# A table of minimum direct gap, elastic constant C11, effective electron mass and elastic constant C12 for crystals of space group R3

The table below lists the minimum direct gap, elastic constant C11, effective electron mass and elastic constant C12 of 9 crystals of space group R3, all calculated with PBEsol in VASP 6.6.1.

<table>
<tr><th>crystal</th><th>minimum direct gap (eV)</th><th>C11 (GPa)</th><th>electron mass (mₑ)</th><th>C12 (GPa)</th></tr>
<tr><td>Ag3SCl</td><td>0.812</td><td>88.5</td><td>0.24</td><td>60</td></tr>
<tr><td>ScAlGa2Se6</td><td>0.835</td><td>113.7</td><td>0.09</td><td>61</td></tr>
<tr><td>ScAlGa2S6</td><td>1.603</td><td>146.3</td><td>0.52</td><td>76</td></tr>
<tr><td>Al2Ga3InN6</td><td>1.985</td><td>329.2</td><td>0.20</td><td>126</td></tr>
<tr><td>Li7BiO6</td><td>2.264</td><td>144.9</td><td>0.72</td><td>51</td></tr>
<tr><td>Sc2SnPbO6</td><td>2.284</td><td>255.0</td><td>0.75</td><td>129</td></tr>
<tr><td>Mg2TiGeO6</td><td>3.303</td><td>333.7</td><td>1.36</td><td>144</td></tr>
<tr><td>Al5GaN6</td><td>3.689</td><td>374.1</td><td>0.28</td><td>136</td></tr>
<tr><td>Li7NbO6</td><td>4.054</td><td>163.9</td><td>2.48</td><td>64</td></tr>
</table>

One trend stands out: when the elastic constant C11 is higher, the elastic constant C12 is in most cases higher too. Looking closely, Al2Ga3InN6 and Sc2SnPbO6 do not fit the pattern. The elastic constant C11 is 329.2 GPa for Al2Ga3InN6 and 255.0 GPa for Sc2SnPbO6, while the elastic constant C12 is 126 GPa for Al2Ga3InN6 and 129 GPa for Sc2SnPbO6, so the elastic constant C12 of Al2Ga3InN6 is lower. Looking down the column, Al5GaN6 has the highest elastic constant C11 in the table (374.1 GPa), while Ag3SCl has the lowest (88.5 GPa).